Comparing films with (0001) faces by surface energy and mean nearest-neighbour distance

Here we look at 15 films with (0001) faces. For each one, the table gives the surface energy and mean nearest-neighbour distance as calculated with PET-OMAD-S using UPET.

| crystal | crystal structure | film | surface energy (J/m²) | mean nearest-neighbour distance (Å) |
|---|---|---|---|---|
| K(0001) | hcp | 3.9 Å | 0.092 | 4.65 |
| Rb3Sb(0001) | P6_3/mmc | 22.3 Å | 0.153 | 3.66 |
| SrIn3(0001) | P6_3/mmc | 7.5 Å | 0.545 | 3.20 |
| Mg(0001) | R-3m | 13.0 Å | 0.594 | 3.17 |
| Mg3Sn(0001) | P6_3/mmc | 10.3 Å | 0.512 | 3.09 |
| Ag(0001) | P6_3/mmc | 7.0 Å | 0.992 | 2.85 |
| Al(0001) | P6_3/mmc | 4.7 Å | 0.867 | 2.83 |
| Mg3Au(0001) | P6_3/mmc | 4.3 Å | 0.867 | 2.75 |
| NbGe2(0001) | P6_222 | 6.8 Å | 1.697 | 2.64 |
| NaMo3Se3(0001) | P6_3/m | 4.5 Å | 0.992 | 2.61 |
| Cu(0001) | hcp | 16.6 Å | 1.627 | 2.52 |
| MoSi2(0001) | P6_222 | 11.0 Å | 1.894 | 2.50 |
| VSi2(0001) | P6_222 | 10.5 Å | 2.242 | 2.46 |
| HfCu2P2(0001) | P-3m1 | 18.2 Å | 0.795 | 2.33 |
| Sn3N4(0001) | P6_3/m | 5.2 Å | 1.703 | 2.00 |

One trend stands out: when the surface energy is higher, the mean nearest-neighbour distance is in most cases smaller. Looking closely, NbGe2(0001) and HfCu2P2(0001) do not fit the pattern. The surface energy is 1.697 J/m² for NbGe2(0001) and 0.795 J/m² for HfCu2P2(0001), while the mean nearest-neighbour distance is 2.64 Å for NbGe2(0001) and 2.33 Å for HfCu2P2(0001), so the mean nearest-neighbour distance of NbGe2(0001) is larger. A quick scan shows that the mean nearest-neighbour distance ranges from 2.00 Å for Sn3N4(0001) up to 4.65 Å for K(0001).